This table contains calculated bulk modulus, longitudinal speed of sound, maximum zone-centre phonon frequency without LO shift and density for 9 crystals of three elements. Method: PET-OMAD-S. Program: UPET 0.3.1.

```
crystal   structure  bulk modulus (GPa)  longitudinal speed of sound (km/s)  max. phonon at Γ, no LO shift (cm⁻¹)  density (g/cm³)
TiSi3C4        P3m1              194.72                                10.0                                   855             3.40
TaNbW2       P4/mmm              224.41                                 4.3                                   239            16.11
LaRu2As2     I4/mmm              117.47                                 4.7                                   269             8.90
Sr6ZrO8       Fm-3m               91.31                                 5.8                                   549             4.84
CdZnS2          R3m               66.01                                 4.6                                   322             4.59
Al2InP3        Imm2               76.20                                 6.2                                   433             3.30
TaNbP2           Pc              189.26                                 6.0                                   397             8.99
TaNb2C3       P-3m1              281.53                                 6.8                                   666            10.13
ZrHf4C5        C2/m              223.43                                 6.1                                   643            11.64
```

Across the table, the bulk modulus ranges from 66.01 GPa for CdZnS2 to 281.53 GPa for TaNb2C3. The table shows a tendency for the bulk modulus to be higher in crystals whose density is higher. An exception is LaRu2As2: its density is higher than that of TiSi3C4 (8.90 g/cm³ against 3.40 g/cm³), but its bulk modulus is lower (117.47 GPa against 194.72 GPa).